Here are 10 crystals of space group R32. The columns show band gaps. These are calculated values. The method is PBE, and the program is Quantum ESPRESSO 7.5. A separate method was used for the structures. They were relaxed with PBEsol first. The mean atomic mass is known from the formula alone. The calculations do not produce it.

| crystal | mean atomic mass (u) | band gap (eV) |
|---|---|---|
| CrMo2N3 | 47.65 | 0.000 |
| KLiNb2Se6 | 70.57 | 0.000 |
| YAlSe3 | 70.56 | 1.073 |
| Y2SnPbO6 | 59.97 | 1.173 |
| LaYAl2S6 | 47.41 | 1.397 |
| YAlS3 | 42.41 | 1.745 |
| RbLiTa2O6 | 55.03 | 2.426 |
| Sc3BiO6 | 43.98 | 3.234 |
| ScGaO3 | 32.54 | 3.960 |
| YAlO3 | 32.78 | 4.267 |

One element moves down its group in YAlO3 4.267 eV, YAlS3 1.745 eV, YAlSe3 1.073 eV. Each step lowers the band gap. Compare the mean atomic mass with the band gap. Crystals with a higher mean atomic mass mostly have a smaller band gap. This is a tendency, not a rule. Y2SnPbO6 and CrMo2N3 break this trend. Y2SnPbO6 has the higher mean atomic mass of the two, 59.97 u against 47.65 u. Yet its band gap is larger: 1.173 eV against 0.000 eV. The mean band gap is 3.012 eV for the 5 crystals that contain oxygen. It is 0.843 eV for the remaining ones.